Calculations with r2SCAN in VASP gave the maximum atomic spin moment and band gap on the k-point mesh shown here. The table contains 9 crystals that contain strontium. Before these calculations, all structures were relaxed with PBE+U. Zero stands for any gap under 0.1 eV.

```
crystal,max. spin moment of an atom (μB),gap on the k-point mesh (eV)
SrV2Ru2O9 (Cmc2_1),0.69,0.00
Ba2Sr2V3O10 (Fmm2),1.08,0.00
SrV2GeO6 (Cc),2.00,0.32
Sr5VCr2O10 (I4mm),2.60,0.00
SrFe3Ge4O12 (C2),3.68,0.00
Sr4Mg3FeF16 (Cm),3.70,0.90
SrLiMnF6 (Cc),3.74,0.97
SrMnZnF7 (C2),3.75,0.82
Sr2Mn2Ni5F18 (P-1),4.61,2.34
```

Crystals with a larger maximum atomic spin moment mostly have a larger band gap on the k-point mesh as well. This is a tendency, and exceptions occur. SrFe3Ge4O12 and SrV2GeO6 go against this tendency. SrFe3Ge4O12 has the larger maximum atomic spin moment of the two (3.68 μB against 2.00 μB). Yet its band gap on the k-point mesh is smaller (0.00 eV against 0.32 eV). The 5 crystals that contain oxygen have a mean band gap on the k-point mesh of 0.06 eV. The other crystals have a mean of 1.26 eV. The maximum atomic spin moment is almost equal for SrFe3Ge4O12 (3.68 μB) and SrLiMnF6 (3.74 μB). The band gap on the k-point mesh is 0.00 eV for SrFe3Ge4O12 and 0.97 eV for SrLiMnF6.